Here we look at 8 crystals of space group I-42m that contain nitrogen. For each one, the table gives the density, band gap, formation energy and lattice parameter a as calculated with PBEsol using VASP.

```
crystal      density (g/cm³)  band gap (eV)  formation energy (eV/atom)  a (Å)
HfZnGa2N4               7.42            2.2                       −0.77  4.561
BaSrTa2N2O4             8.44            0.4                       −2.44  5.708
AlGaIn10N12             6.67            0.0                       −0.16  4.886
Al2GaPN4                3.97            0.0                       −0.65  4.761
K2Li2HfTiN4             3.89            2.1                       −0.95  5.134
Al2GaAsN4               4.46            0.0                       −0.55  4.563
BeAl2SiN4               3.24            3.3                       −1.40  4.223
Ga4SbPN2                5.62            0.0                       −0.04  5.125
```

If we average separately, the 5 crystals that contain gallium reach a mean band gap of 0.4 eV, and the rest reach 1.9 eV. As a general pattern, the band gap tends to be smaller where the formation energy is higher. Some crystals may not follow it. Not every pair follows it. Compare HfZnGa2N4 and BaSrTa2N2O4: the formation energy of HfZnGa2N4 is −0.77 eV/atom, that of BaSrTa2N2O4 is −2.44 eV/atom, but for the band gap we find 2.2 eV for HfZnGa2N4 and 0.4 eV for BaSrTa2N2O4, so the band gap of HfZnGa2N4 is larger.